Calculated mean nearest-neighbour distances of crystals of four elements

Listed here are the mean nearest-neighbour distances of 14 crystals of four elements, as obtained from PBEsol calculations run in Quantum ESPRESSO. Mind that the mean atomic mass is not calculated here. It is fixed by the chemical formula.

| crystal | structure | mean nearest-neighbour distance (Å) | mean atomic mass (u) |
|---|---|---|---|
| Cs2GeI3Cl3 | R3m | 2.7812 | 92 |
| ZrNbSiGe | Pmmm | 2.6484 | 71 |
| MnFeNiPd | Pmmm | 2.5819 | 69 |
| CaZrMn2Co2 | Imm2 | 2.5776 | 60 |
| GaInB2As4 | P4/mmm | 2.4874 | 63 |
| Y6ScAlN8 | P2/m | 2.3386 | 45 |
| ScBiSO2 | I4mm | 2.3210 | 64 |
| Cu2HgGeS4 | I-42m | 2.3014 | 66 |
| HfSi5Ge3C3 | P3m1 | 2.1753 | 48 |
| La2NiSnO6 | P4/mmm | 2.0991 | 55 |
| Li2HSeCl | Imma | 2.0126 | 26 |
| Na4TeSeO6 | P3 | 1.9986 | 33 |
| Co3PdPt2O6 | C2/m | 1.9094 | 64 |
| Ni4SiGeO8 | F-43m | 1.8120 | 33 |

Of the crystals in the table, Cs2GeI3Cl3 has the largest mean nearest-neighbour distance (2.7812 Å) and Ni4SiGeO8 the smallest (1.8120 Å). Crystals with a larger mean nearest-neighbour distance mostly have a higher mean atomic mass as well.

One exception is Y6ScAlN8. Its mean nearest-neighbour distance is larger than that of Co3PdPt2O6 (2.3386 Å against 1.9094 Å), and still its mean atomic mass, at 45 u, is lower than that of Co3PdPt2O6, at 64 u. CaZrMn2Co2 and Cu2HgGeS4 form a further exception. Of the two, CaZrMn2Co2 has the larger mean nearest-neighbour distance, 2.5776 Å versus 2.3014 Å for Cu2HgGeS4. Its mean atomic mass, however, is lower: 60 u for CaZrMn2Co2 and 66 u for Cu2HgGeS4. Keep in mind that such calculations cannot tell us whether every one of these crystals can actually be made. Some are known only on paper.